Table of distance to the site's neighbours and change in volume per atom for point defects in crystals that contain niobium

Below are the distance to the site's neighbours and change in volume per atom of 10 point defects in crystals that contain niobium. All values were calculated with PBEsol using Quantum ESPRESSO.

```
crystal      crystal structure                      defect  mean distance to neighbours (Å)  change in volume (%)
TaNb5N6                  P-6m2                    6.67% Ti                           2.2011                  -0.6
LiNbO3                     R3c                    12.5% Ru                           2.0781                  -0.5
Nb3In                    Pm-3n  Hg-doped, cell of 32 atoms                           2.9373                  -0.2
NbRuO4                    Cmmm   N-doped, cell of 24 atoms                           1.9478                   0.2
TaNbW2                    P2/m                    12.5% Zr                           2.8080                   0.5
TiNbCN                    P3m1                     11.1% B                           2.2421                   0.7
TaNbP2                    Imm2  Zr-doped, cell of 36 atoms                           2.5675                   0.9
TaNbO5                      Pm                       20% N                           2.0718                   2.6
Ti3Ta2Nb3C4               P3m1                      25% Cl                           2.7621                   9.2
Nb2WMoO8                  Pmmm                    12.5% As                           2.5586                  16.4
```

In these data, distance to the site's neighbours and change in volume per atom do not appear to be related in any clear way. With 16.4 %, Nb2WMoO8 with 12.5% As has the largest change in volume per atom listed, while TaNb5N6 with 6.67% Ti has the smallest at -0.6 %. With almost equal distance to the site's neighbours (2.5675 Å for Zr-doped TaNbP2, 2.5586 Å for Nb2WMoO8 with 12.5% As), the two still differ clearly in change in volume per atom: 0.9 % and 16.4 %.